We calculated the band gaps of 7 crystals of space group I-42m with PBE+D3(BJ) in CP2K. The table reports the results. Before these calculations, the structures were relaxed with PBE. The formula alone fixes the mean atomic mass listed in the table.

```
crystal        band gap (eV)  mean atomic mass (u)
La4Cu2AgHgSb8           0.00                122.83
In2CdSe4                0.75                 93.99
ZnIn2Se4                0.82                 87.27
CaIn2Se4                1.00                 83.66
MgZn3O4                 1.25                 35.56
Ba4H3Cl4F               4.07                 59.43
Ba4HCl4F3               4.72                 62.43
```

At 4.72 eV, the band gap of Ba4HCl4F3 is the largest in the table. At the other end stands La4Cu2AgHgSb8, with 0.00 eV. As a rule, a higher mean atomic mass goes with a smaller band gap, though the rule need not hold for every pair.

One exception is Ba4HCl4F3. Its mean atomic mass of 62.43 u exceeds the 35.56 u of MgZn3O4, but its band gap (4.72 eV) is larger than that of MgZn3O4 (1.25 eV). A mean band gap of 0.86 eV holds for the 3 crystals that contain indium. The rest have a mean of 2.51 eV.